Below are density and lattice parameter a of 12 crystals with the bcc structure. All values were calculated with PET-MAD-S 1.6 using UPET.

```
crystal  density (g/cm³)   a (Å)
V                    6.3  2.9980
Re                  20.9  3.0937
Pt                  20.6  3.1559
Al                   2.8  3.1907
Ag                  10.2  3.2743
Li                   0.5  3.4960
Cd                   8.5  3.5218
Hf                  13.4  3.5337
Mg                   1.8  3.5565
Sn                   7.4  3.7630
Pb                  11.0  3.9692
Ra                   5.0  5.3274
```

Knowing the density of an entry says little about its lattice parameter a in this table.